Computed mean nearest-neighbour distance and maximum zone-centre phonon frequency without LO shift of crystals that contain indium

The data cover 10 crystals that contain indium. For each one the table gives the mean nearest-neighbour distance and maximum zone-centre phonon frequency without LO shift. We calculated them with PBE+D3, using SIESTA 5.4.2.

| crystal | structure | mean nearest-neighbour distance (Å) | max. phonon at Γ, no LO shift (cm⁻¹) |
|---|---|---|---|
| In4TeSeS2 | P3m1 | 2.68 | 253.3 |
| Al2InAsP2 | I-4m2 | 2.44 | 421.4 |
| InS | R3m | 2.56 | 290.7 |
| InAuTeSe | P3m1 | 2.67 | 213.3 |
| GaInSb2 | R3m | 2.73 | 208.7 |
| Cs2InCuI6 | Fm-3m | 3.14 | 120.0 |
| In2IBrO2 | P4mm | 2.56 | 554.5 |
| Al2GaIn2Sb5 | R3m | 2.72 | 318.6 |
| InSe | P6_3/mmc | 2.69 | 227.0 |
| InTe | R3m | 2.84 | 206.2 |

In2IBrO2 has the highest maximum zone-centre phonon frequency without LO shift in the table, 554.5 cm⁻¹. Cs2InCuI6 has the lowest maximum zone-centre phonon frequency without LO shift, 120.0 cm⁻¹. Crystals with a higher maximum zone-centre phonon frequency without LO shift mostly have a smaller mean nearest-neighbour distance. There are exceptions. One exception is Al2GaIn2Sb5. It has a higher maximum zone-centre phonon frequency without LO shift than InAuTeSe (318.6 cm⁻¹ against 213.3 cm⁻¹), but its mean nearest-neighbour distance is larger (2.72 Å against 2.67 Å).